### Computed formation energy, lattice parameter a and density of selected crystals of space group P4mm that contain oxygen

Listed here are 14 crystals of space group P4mm that contain oxygen together with their formation energy, lattice parameter a and density. The values come from SCAN calculations run in VASP.

| crystal | formation energy (eV/atom) | a (Å) | density (g/cm³) |
|---|---|---|---|
| CaZrPb2O6 | -2.28 | 4.1309 | 7.165 |
| BaTaNO2 | -2.64 | 4.0422 | 8.470 |
| CaTaNO2 | -2.61 | 3.8223 | 6.628 |
| CaHfO3 | -3.64 | 4.0141 | 6.543 |
| ZrTiPb2O6 | -2.65 | 4.0056 | 7.934 |
| KNbO3 | -2.73 | 4.0052 | 4.534 |
| CaTiPb2O6 | -2.22 | 3.9101 | 7.107 |
| HfSnO3 | -2.74 | 4.0383 | 8.278 |
| SrHfO3 | -3.73 | 4.0925 | 7.608 |
| MgZrO3 | -3.11 | 3.9194 | 3.877 |
| Sr2ZrTiO6 | -3.57 | 4.0312 | 5.179 |
| CaHfPb2O6 | -2.32 | 4.0985 | 8.302 |
| MgHfO3 | -3.20 | 3.9231 | 6.213 |
| MgTiO3 | -3.06 | 3.6870 | 3.257 |

On the whole, the density and the lattice parameter a rise together: a higher density mostly goes with a larger lattice parameter a. One exception is CaTaNO2. Its density of 6.628 g/cm³ is higher than the 4.534 g/cm³ of KNbO3, but its lattice parameter a, 3.8223 Å, is smaller than that of KNbO3, 4.0052 Å. The lattice parameter a is largest for CaZrPb2O6 and smallest for MgTiO3, with values of 4.1309 Å and 3.6870 Å.

Whether every crystal here can be made is beyond what these calculations show. Some of them exist only on paper.